Crystals that contain oxygen: density, formation energy and minimum direct gap

Here we have 7 crystals that contain oxygen. For each one, the density, formation energy and minimum direct gap were calculated with PBE in VASP.

```
crystal	structure	density (g/cm³)	formation energy (eV/atom)	minimum direct gap (eV)
TiC2O6	C222	2.665	-1.5307	2.767
LiNbO3	C2/m	3.905	-2.5766	3.755
ZrHfO4	P2_12_12	7.344	-3.4911	4.335
ZnAl2O4	R3m	4.316	-2.4823	2.589
Y2NbBiO7	Imma	6.333	-2.7819	2.165
Hf2SnO6	Immm	9.541	-2.7638	1.972
Hf2TiSnO8	P-42m	8.205	-2.8819	3.218
```

TiC2O6 has the highest formation energy here, -1.5307 eV/atom. ZrHfO4 has the lowest, -3.4911 eV/atom. Now compare the formation energy with the density. Crystals whose formation energy is higher mostly have a lower density. This is a tendency, not a strict rule. Not every pair follows this. For Hf2SnO6, the formation energy is -2.7638 eV/atom, above the -3.4911 eV/atom of ZrHfO4. But the density of Hf2SnO6 is 9.541 g/cm³, which is higher than the 7.344 g/cm³ of ZrHfO4. Group the crystals. The 3 that contain hafnium have a mean formation energy of -3.0456 eV/atom. The remaining ones have a mean of -2.3429 eV/atom. The formation energy of Y2NbBiO7 is -2.7819 eV/atom. That of Hf2SnO6 is -2.7638 eV/atom, nearly the same. But their density values, 6.333 g/cm³ and 9.541 g/cm³, are clearly apart.